# Crystals that contain tungsten: mean nearest-neighbour distance and density

Listed here are 17 crystals that contain tungsten together with their mean nearest-neighbour distance and density, each obtained from a PW91 calculation in SIESTA 5.4.2.

```
crystal             mean nearest-neighbour distance (Å)  density (g/cm³)
Ta7W (P2/m)                                      2.8286           16.753
W3Mo (Cmmm)                                      2.7521           16.704
W3Mo (Fm-3m)                                     2.7553           16.692
ZrW2 (cubic Laves)                               2.8665           13.529
MgW2 (cubic Laves)                               2.8454           11.815
NbAlW (P-6m2)                                    2.6969            9.898
IrRuW2O8 (Cmm2)                                  1.9598            9.734
Cr7W (P2/m)                                      2.4566            9.280
TiAlW (P-6m2)                                    2.6450            8.937
TiAlW (Fmm2)                                     2.7055            8.826
RuWO4 (Cmmm)                                     1.9750            8.701
TiTa2WO8 (Pm)                                    2.0017            8.669
NbW2O8 (Cmmm)                                    1.9507            7.477
V3WO8 (Pmmm)                                     1.9435            6.165
Ti2VWO8 (Pmmm)                                   1.9693            5.879
WClO2 (P4/mmm)                                   2.0437            5.848
WMoO5 (I4mm)                                     1.8763            4.780
```

Among these crystals, ZrW2 has the largest mean nearest-neighbour distance, at 2.8665 Å, and WMoO5 the smallest, at 1.8763 Å. The density and the mean nearest-neighbour distance tend to rise together: a higher density usually comes with a larger mean nearest-neighbour distance.

IrRuW2O8 goes against this trend. Its density is higher than that of WClO2, 9.734 g/cm³ against 5.848 g/cm³. Yet its mean nearest-neighbour distance is smaller, 1.9598 Å against 2.0437 Å. With densities of 8.826 g/cm³ and 8.701 g/cm³, TiAlW (Fmm2) and RuWO4 are almost alike in this respect, yet their mean nearest-neighbour distances of 2.7055 Å and 1.9750 Å are clearly apart.